## Defect formation energy and maximum gap near the Fermi level of hydrogen interstitials

The table lists the defect formation energy and maximum gap near the Fermi level of 10 hydrogen interstitials. All values were calculated with r2SCAN+D3(BJ) in GPAW.

```
crystal	crystal structure	defect	defect formation energy (eV)	max. gap near the Fermi level (eV)
AlF3	ReO3 type	H interstitial, cell of 33 atoms	2.386	4.77
SbOF	Pnma	H interstitial, cell of 25 atoms	1.587	2.14
SnS2	CdI2 type	H interstitial, cell of 28 atoms	0.969	1.58
Sn3Se5S	P31m	H interstitial, cell of 28 atoms	0.595	0.97
HgO	P3_121	H interstitial, cell of 25 atoms	-0.032	0.92
SnSeS	P6_3mc	H interstitial, cell of 25 atoms	0.666	0.90
SnSe2	CdI2 type	H interstitial, cell of 28 atoms	0.831	0.83
HfSe2	CdI2 type	H interstitial, cell of 28 atoms	1.363	0.75
W2SeS3	P3m1	H interstitial, cell of 25 atoms	1.527	0.71
WS2	P6_3/mmc	H interstitial, cell of 25 atoms	1.837	0.64
```

The defect formation energy ranges from -0.032 eV for the H interstitial in HgO to 2.386 eV for the H interstitial in AlF3. No consistent relation between the maximum gap near the Fermi level and the defect formation energy appears in this set. Of the crystals listed, 4 contain tin. Mean defect formation energy: 0.765 eV. Mean for the remainder: 1.445 eV.

Each defect is neutral. Its energy assumes atoms are exchanged with the pure elements.